**Point defects in crystals that contain phosphorus compared by outward shift of the neighbours, maximum gap near the Fermi level and defect formation energy**

Below are 12 point defects in crystals that contain phosphorus. For each, outward shift of the neighbours, maximum gap near the Fermi level and defect formation energy were computed with PBEsol in VASP.

| crystal | crystal structure | defect | mean outward shift of neighbours (Å) | max. gap near the Fermi level (eV) | defect formation energy (eV) |
|---|---|---|---|---|---|
| AlGa5P6 | Pm | Ga vacancy (site 5 of 5), cell of 23 atoms | -0.11 | 1.21 | 4.14 |
| Al10Sb5As4P | P1 | P-on-As antisite (site 4 of 4), cell of 40 atoms | -0.07 | 0.94 | -0.13 |
| AlGa4As4P | R3m | P-on-As antisite (site 1 of 4), cell of 30 atoms | -0.06 | 0.81 | -0.25 |
| Ga4SbAsP2 | I-4 | Sb-on-P antisite (site 2 of 2), cell of 32 atoms | 0.19 | 0.66 | 0.78 |
| Zn2PBr | R3m | P-on-Br antisite, cell of 28 atoms | -0.43 | 0.64 | 1.13 |
| AlP | wurtzite | P-on-Al antisite, cell of 36 atoms | 0.00 | 0.57 | 1.63 |
| Al3GaAs2P2 | Pm | P-on-Al antisite (site 3 of 3), cell of 32 atoms | 0.04 | 0.48 | 2.86 |
| Mg3AsP | Pmm2 | As vacancy, cell of 29 atoms | -0.03 | 0.42 | 3.14 |
| Al6AsP5 | Pm | P vacancy (site 3 of 5), cell of 23 atoms | -0.14 | 0.41 | 3.89 |
| Ga2AsP | R3m | Ga-on-P antisite (site 2 of 2), cell of 32 atoms | 0.07 | 0.35 | 2.12 |
| Al6SbAs3P2 | Cm | Sb-on-Al antisite (site 2 of 4), cell of 36 atoms | 0.18 | 0.27 | 2.31 |
| Ga2In2AsP3 | R3m | In-on-Ga antisite (next to 1 As and 3 P), cell of 32 atoms | 0.12 | 0.22 | 0.23 |

At the top for defect formation energy stands the Ga vacancy in AlGa5P6, with 4.14 eV. At the bottom stands the P-on-As antisite in AlGa4As4P, with -0.25 eV. In this table the outward shift of the neighbours neither rises nor falls with the defect formation energy in any clear way.